**Calculated shear modulus and elastic constant C44 for crystals that contain cobalt**

Below you'll find shear modulus and elastic constant C44 of 15 crystals that contain cobalt, as calculated with PET-OMat-S in UPET 0.3.1.

| crystal | structure | shear modulus (GPa) | C44 (GPa) |
|---|---|---|---|
| SrCo2 | cubic Laves | 16.31 | 17.8 |
| MnCo2RuPb2 | P-3m1 | 40.09 | 35.6 |
| ZnAl3Co12 | P4/mmm | 47.67 | 90.4 |
| ZnCo | P6/mmm | 50.23 | 34.9 |
| Al3CoPt4 | P3m1 | 52.15 | 55.9 |
| Co2Ag | CdI2 type | 56.69 | 42.4 |
| SrCo2SeC | I4mm | 61.76 | 49.7 |
| CoNi4Cu5 | P-6m2 | 71.11 | 51.9 |
| CrGaCo2 | Heusler | 81.29 | 127.6 |
| ZrCo6Ge5Sn | P-6m2 | 83.83 | 64.3 |
| Co6Ni5Cu | P3m1 | 87.71 | 69.0 |
| Co7Pt | Fm-3m | 94.13 | 135.7 |
| TiTa2Co8W | P3m1 | 97.33 | 72.5 |
| TiTa2Co9 | P4/mmm | 110.60 | 160.8 |
| CoRhRu | I4mm | 144.14 | 188.3 |

By and large, the elastic constant C44 is higher for crystals whose shear modulus is higher. Compare CoNi4Cu5 with ZnAl3Co12: CoNi4Cu5 has the higher shear modulus, 71.11 GPa against 47.67 GPa, while its elastic constant C44 of 51.9 GPa is lower than the 90.4 GPa of ZnAl3Co12. Keep in mind that some of these crystals exist only on paper, and calculations of this kind cannot tell whether each one can be made.